## Calculated electron affinity, minimum direct gap and ionisation energy of films that contain phosphorus

Set out below are the electron affinity, minimum direct gap and ionisation energy of 12 films that contain phosphorus. Every value was calculated with GPAW 26.7.0, using WC. The calculations start from structures that had been relaxed with PBE.

```
crystal           crystal structure    film  electron affinity (eV)  minimum direct gap (eV)  ionisation energy (eV)
In2PN(11-20)                   P3m1   9.7 Å                    4.72                      0.4                     5.1
GaIn2SbP2(11-20)               P3m1   6.4 Å                    4.57                      0.5                     5.1
Ga2AsP(11-20)                   R3m   6.0 Å                    4.87                      0.6                     5.2
SrCd2P2(0001)                 P-3m1   7.3 Å                    3.65                      0.6                     4.3
Ga3SbAsP(11-20)                P3m1   8.2 Å                    3.98                      1.1                     4.9
Al6As5P(10-10)                 P31m   6.0 Å                    4.39                      1.3                     5.4
Ga5AsP4(010)                     Cm   7.9 Å                    4.13                      1.4                     5.3
GaP(10-10)                 wurtzite   6.7 Å                    3.86                      1.6                     5.4
Li3PSe2S2(100)              P-42_1m  15.4 Å                    4.12                      1.8                     5.9
Ga3In2P5(100)                  Imm2   4.0 Å                    3.65                      1.9                     5.5
AlGaInP3(11-20)                P3m1   4.0 Å                    3.74                      2.0                     5.8
AlGaPN(11-20)                   R3m   3.5 Å                    3.49                      2.6                     5.9
```

At 4.87 eV, the electron affinity of Ga2AsP(11-20) is the largest in the table, whereas that of AlGaPN(11-20), at 3.49 eV, is the smallest. Taken as a whole, the table shows the minimum direct gap decreasing as the electron affinity increases, albeit not in every case. Compare Li3PSe2S2(100) with SrCd2P2(0001): the electron affinity is larger for Li3PSe2S2(100) (4.12 eV, against 3.65 eV), whereas the minimum direct gap is larger (1.8 eV, against 0.6 eV).